Calculated here with LDA (VWN) in FLEUR MaX-R8.1: minimum direct gaps of 11 crystals that contain lead, one row per crystal. Structures were relaxed beforehand with PBE. The column for mean atomic mass is fixed by each formula and was not calculated.

| crystal | structure | minimum direct gap (eV) | mean atomic mass (u) |
|---|---|---|---|
| Pb3TeSe2 | Immm | 0.34 | 151.2 |
| SnPbTe2 | R-3m | 0.38 | 145.3 |
| HfPbSO2 | P4/mmm | 1.42 | 89.9 |
| Mg2PbSe3 | P-3m1 | 1.10 | 82.1 |
| Ba2PbO4 | I4/mmm | 1.49 | 78.0 |
| CaPb2Cl6 | I4/mmm | 2.36 | 74.1 |
| PbBiSbO6 | P312 | 1.32 | 70.4 |
| MgNb2Pb3O9 | P-3m1 | 2.54 | 65.0 |
| PbSbAsO6 | P312 | 2.34 | 55.5 |
| HfAl2PbO6 | R32 | 3.09 | 53.6 |
| Sr3PbF8 | Cmmm | 5.16 | 51.8 |

As a rule, though with exceptions, the mean atomic mass is lower in crystals whose minimum direct gap is larger. An exception is Ba2PbO4 against PbBiSbO6. Its minimum direct gap is larger (1.49 eV against 1.32 eV), yet its mean atomic mass is higher (78.0 u against 70.4 u). Of all entries, Sr3PbF8 comes out with the largest minimum direct gap (5.16 eV) and Pb3TeSe2 with the smallest minimum direct gap (0.34 eV).